Net spin moment per atom, Fermi velocity and degree of spin polarisation near the Fermi level for a set of crystals with the half-Heusler structure

Calculated with revPBE in FLEUR MaX-R8.1, the net spin moment per atom, Fermi velocity and degree of spin polarisation near the Fermi level of 6 crystals with the half-Heusler structure are summarized in the following table. All calculations were performed on structures relaxed beforehand with PBEsol.

| crystal | net moment per atom (μB) | mean Fermi velocity (×10⁵ m/s) | degree of spin polarisation (%) |
|---|---|---|---|
| MnCoTe | 1.33 | 4.765 | 100.0 |
| MnCoS | 1.33 | 2.413 | 99.8 |
| MnCoSe | 1.33 | 2.915 | 99.3 |
| VNiSi | 0.29 | 1.427 | 80.9 |
| CoMoSi | 0.23 | 1.912 | 46.8 |
| NiMoSi | 0.47 | 2.086 | 21.5 |

With few exceptions, the net spin moment per atom is larger where the degree of spin polarisation near the Fermi level is higher. Exceptions do occur. VNiSi has a higher degree of spin polarisation near the Fermi level than NiMoSi (80.9 % against 21.5 %), yet its net spin moment per atom is smaller (0.29 μB against 0.47 μB).